Here I collect 6 point defects in crystals that contain bismuth and give their maximum shift of a host atom and outward shift of the neighbours, each calculated with LDA using GPAW 26.7.0.

```
crystal	crystal structure	defect	max. shift of a host atom (Å)	mean outward shift of neighbours (Å)
BiSb3Te6	–	Te vacancy (site 3 of 6), sheet, cell of 19 atoms	0.303	-0.150
Sr4Bi3	I-43d	Bi vacancy, cell of 27 atoms	0.277	0.197
Al2BiSb	P-4m2	Al-on-Bi antisite, cell of 32 atoms	0.163	-0.152
LuPtBi	half-Heusler	Lu vacancy, cell of 23 atoms	0.109	0.087
Bi3SbSe6	–	Bi-on-Se antisite (site 6 of 6), sheet, cell of 20 atoms	0.104	-0.037
Ba2AgAuBi2	P-6m2	Bi vacancy (next to 3 Ag), cell of 23 atoms	0.051	-0.051
```

The maximum shift of a host atom and the outward shift of the neighbours do not appear to be related in any clear way here. The outward shift of the neighbours ranges from -0.152 Å for the Al-on-Bi antisite in Al2BiSb to 0.197 Å for the Bi vacancy in Sr4Bi3. Averaged over the 3 crystals that contain antimony, the outward shift of the neighbours is -0.113 Å, compared with 0.078 Å for the remaining crystals.